Below are 11 sheets that contain sulfur. Their ionisation energy, band gap and electron affinity come from calculations with rVV10 in Quantum ESPRESSO.

```
crystal,form,ionisation energy (eV),band gap (eV),electron affinity (eV)
Bi2S3,single layer,6.610,1.09,5.52
HfS2,4 layers,6.443,0.39,6.06
InS,"turned 180°, S over a hollow",6.184,1.01,5.18
Sb2S3,single layer,6.117,0.76,5.36
PtGeSe2S2,single layer,6.095,1.10,4.99
GeSnBi4S8,2 layers,6.083,0.64,5.45
MoS2,single layer,6.079,1.60,4.48
PdS2,single layer,5.716,1.16,4.55
GeS,3 layers,5.122,1.50,3.62
Ge2SeS,4 layers,4.936,1.16,3.77
SnS,single layer,4.795,1.50,3.30
```

The electron affinity and the band gap tend to move in opposite directions. A crystal with a larger electron affinity usually has a smaller band gap. The trend does not hold for Bi2S3 and Sb2S3. Bi2S3 has an electron affinity of 5.52 eV and Sb2S3 one of 5.36 eV. Still, the band gap of Bi2S3 is larger: 1.09 eV against 0.76 eV. The band gap is largest for MoS2, at 1.60 eV. It is smallest for HfS2, at 0.39 eV.